**Calculated volume per atom and density of crystals of space group P-3m1 that contain tungsten**

The table below collects the volume per atom and density of 20 crystals of space group P-3m1 that contain tungsten, all of which were calculated with PET-OMAD-S in UPET.

| crystal | volume per atom (Å³) | density (g/cm³) |
|---|---|---|
| Nb2W | 16.8 | 12.2 |
| Ta4W5 | 16.5 | 18.4 |
| Nb4W5 | 16.5 | 14.5 |
| TiTaW2 | 16.1 | 15.4 |
| Al4W5 | 15.2 | 12.5 |
| WMoSi2 | 14.6 | 9.6 |
| W2MoO9 | 13.7 | 6.1 |
| WMo2O9 | 13.7 | 5.3 |
| K2W3O9 | 12.5 | 7.3 |
| Ag2W3O9 | 12.4 | 8.7 |
| Na2W3O9 | 12.3 | 7.2 |
| Li2W3O9 | 12.2 | 6.9 |
| Ti2W2SiC3 | 11.3 | 9.7 |
| Nb2WC3 | 10.8 | 10.4 |
| ZrW2N3 | 10.5 | 13.2 |
| Ta3WN4 | 10.5 | 15.5 |
| HfW2N3 | 10.4 | 15.6 |
| HfW2Mo3N6 | 10.1 | 12.5 |
| W3Mo5N8 | 9.9 | 12.0 |
| WMo5N6 | 9.8 | 10.5 |

No clear relation between the density and the volume per atom emerges from these results. The relation used here is that density equals mean atomic mass over volume per atom, with the result in g/cm³ obtained by multiplying by 1.6605 when mass is in u and volume in Å³. Each step down the group in the series Li2W3O9 6.9 g/cm³, Na2W3O9 7.2 g/cm³, K2W3O9 7.3 g/cm³ brings an increase in the density. TiTaW2 and Ta3WN4 share almost the same density (15.4 g/cm³ as against 15.5 g/cm³), and yet the volume per atom of TiTaW2, 16.1 Å³, stands clearly apart from the 10.5 Å³ of Ta3WN4. The highest density in the table is found for Ta4W5, namely 18.4 g/cm³, and the lowest for WMo2O9, namely 5.3 g/cm³.